**Point defects in crystals that contain oxygen and their calculated gap between filled and empty levels and maximum atomic spin moment**

The following data cover 9 point defects in crystals that contain oxygen. For each crystal they give the gap between filled and empty levels and maximum atomic spin moment, calculated with LDA in Quantum ESPRESSO 7.5. The atomic positions and cell shapes had been optimised with PBEsol in advance.

```
crystal	crystal structure	defect	gap between filled and empty levels (eV)	max. spin moment of an atom (μB)
LaScTa2O8	Cm	P-doped, cell of 24 atoms	0.26	0.33
Na2LiN3O6	Imm2	Na vacancy, cell of 23 atoms	0.22	0.14
ZrTiSi2O8	Pm	12.5% N	0.18	0.49
TaVO5	P4/nmm	V vacancy, cell of 27 atoms	0.00	0.96
ZrHfO4	P2_1	6.25% N	0.26	0.55
Na3NO3	I4cm	8.33% F	0.52	0.28
Na2GeO3	Cmc2_1	Sb-doped, cell of 36 atoms	0.00	0.17
Li3CrO4	Pmn2_1	6.25% F	0.00	1.34
Li2AlFeO4	Pmn2_1	S-doped, cell of 32 atoms	0.69	3.55
```

No systematic trend links the maximum atomic spin moment to the gap between filled and empty levels in this set.